## Mean nearest-neighbour distance and elastic constant C13 across crystals that contain magnesium

This table holds calculated values of mean nearest-neighbour distance and elastic constant C13 for 11 crystals that contain magnesium. The calculations used vdW-DF-cx and were run in SIESTA 5.4.2.

| crystal | structure | mean nearest-neighbour distance (Å) | C13 (GPa) |
|---|---|---|---|
| MgZnSe2 | R-3m | 2.70 | 40.4 |
| MgSe | wurtzite | 2.60 | 33.4 |
| MgI2 | CdI2 type | 2.94 | 7.5 |
| MgCl2 | CdI2 type | 2.53 | 6.0 |
| Mg2PI | R3m | 2.58 | 9.8 |
| Na2MgHg | P6_3/mmc | 2.97 | 17.3 |
| MgHgSe2 | R-3m | 2.80 | 51.8 |
| MgZnSe2 | P3m1 | 2.51 | 35.6 |
| MgS | P6_3mc | 2.48 | 38.6 |
| Mg2PBr | R3m | 2.53 | 13.3 |
| Mg2PCl | R3m | 2.50 | 16.8 |

At the top of the elastic constant C13 range stands MgHgSe2 with 51.8 GPa. At the bottom stands MgCl2 with 6.0 GPa. Knowing the elastic constant C13 of a crystal here says little about its mean nearest-neighbour distance.